Listed below are the mean nearest-neighbour distance, formation energy and density of states near the Fermi level of 11 crystals of space group P-3m1. The values were calculated with VASP 6.6.1 at the SCAN level.

| crystal | mean nearest-neighbour distance (Å) | formation energy (eV/atom) | DOS within 0.2 eV of the Fermi level (states/eV per atom) |
|---|---|---|---|
| SrSi2Pb2 | 2.916 | -0.0115 | 0.21 |
| In4Au3Sn2 | 2.816 | -0.3224 | 0.30 |
| Nb4W5 | 2.721 | -0.0422 | 0.50 |
| Ta4W5 | 2.715 | -0.1150 | 0.54 |
| GePb | 2.664 | 0.2008 | 0.15 |
| Al3Pd2 | 2.518 | -0.9591 | 0.21 |
| Al3Cu2 | 2.438 | -0.2646 | 0.23 |
| Ru3Si2 | 2.416 | -0.3896 | 0.97 |
| Al3Ni2 | 2.416 | -0.7200 | 0.25 |
| Ti2MoN3 | 2.117 | -1.3890 | 0.50 |
| LaTiAl2O6 | 1.921 | -3.2249 | 0.32 |

A broad positive correlation between mean nearest-neighbour distance and formation energy is observed, with a larger mean nearest-neighbour distance mostly going together with a higher formation energy. This tendency is not followed by In4Au3Sn2 and GePb. Although the mean nearest-neighbour distance of In4Au3Sn2 is larger (2.816 Å against 2.664 Å), its formation energy of -0.3224 eV/atom is lower than the 0.2008 eV/atom of GePb. Another deviation is observed for Al3Pd2 relative to Ru3Si2. The mean nearest-neighbour distance of Al3Pd2 is larger, at 2.518 Å compared with 2.416 Å, whereas its formation energy is lower, at -0.9591 eV/atom compared with -0.3896 eV/atom.